I ran PBE calculations in the unnamed code on 11 crystals of space group P3m1 that contain germanium, and the table below collects their densities. The column for mean atomic mass is derived from each formula, not computed.

| crystal | mean atomic mass (u) | density (g/cm³) |
|---|---|---|
| MgGe2N3 | 35.26 | 4.57 |
| Si4Ge | 36.99 | 2.06 |
| Be5GeN2 | 18.21 | 3.24 |
| Si2Ge3 | 54.81 | 4.69 |
| Si5GeC6 | 23.76 | 3.66 |
| SiGe3C4 | 36.75 | 5.18 |
| SiGe5C6 | 38.61 | 5.38 |
| PtSiGe3 | 88.21 | 6.73 |
| Ca2Ge2N | 47.88 | 3.86 |
| Ge5Sn | 80.31 | 5.97 |
| MgGe3N | 51.24 | 4.52 |

The highest density in the table belongs to PtSiGe3, at 6.73 g/cm³, and the lowest to Si4Ge, at 2.06 g/cm³. As a rule, the mean atomic mass is higher where the density is higher, with some exceptions.

SiGe3C4 and Ca2Ge2N do not fit the tendency. With 5.18 g/cm³ against 3.86 g/cm³, SiGe3C4 has the higher density, while its mean atomic mass of 36.75 u is lower than the 47.88 u of Ca2Ge2N. I find Ca2Ge2N less dense than SiGe3C4 even though its atoms are heavier. They occupy more room (20.6 Å³ versus 11.8 Å³ per atom), and since density is mass per volume, that is what makes the difference. MgGe2N3 compared with Si4Ge is a further case. Its density is higher (4.57 g/cm³ vs. 2.06 g/cm³), and its mean atomic mass is nevertheless lower (35.26 u vs. 36.99 u). Si4Ge is the less dense crystal despite its heavier atoms. The reason is its volume per atom, 29.8 Å³ compared with 12.8 Å³ for MgGe2N3, which more than offsets the extra mass.